**Table of band gap and lattice parameter c for crystals of space group R3m that contain chlorine**

Calculations with rev-vdW-DF2 in VASP supplied the band gap and lattice parameter c shown below for 10 crystals of space group R3m that contain chlorine.

```json
[
  {"crystal": "Tl2GeI3Cl3", "band gap (eV)": 0.000, "c (Å)": 17.5370},
  {"crystal": "NiBrCl", "band gap (eV)": 0.551, "c (Å)": 17.5736},
  {"crystal": "NiICl", "band gap (eV)": 0.000, "c (Å)": 18.0736},
  {"crystal": "LaAgNCl", "band gap (eV)": 1.513, "c (Å)": 18.8926},
  {"crystal": "Co2PCl", "band gap (eV)": 0.000, "c (Å)": 19.5808},
  {"crystal": "CuBiNCl", "band gap (eV)": 0.325, "c (Å)": 19.5942},
  {"crystal": "AgSbNCl", "band gap (eV)": 0.425, "c (Å)": 21.3059},
  {"crystal": "Ga2PCl", "band gap (eV)": 1.644, "c (Å)": 23.3003},
  {"crystal": "BaSnPCl", "band gap (eV)": 1.125, "c (Å)": 23.6185},
  {"crystal": "AgPNCl", "band gap (eV)": 0.000, "c (Å)": 24.1186}
]
```

Within this set, knowing the lattice parameter c of a crystal says little about its band gap. Among the entries, 4 crystals contain phosphorus. Their mean lattice parameter c is 22.6546 Å, while that of the others is 18.8295 Å.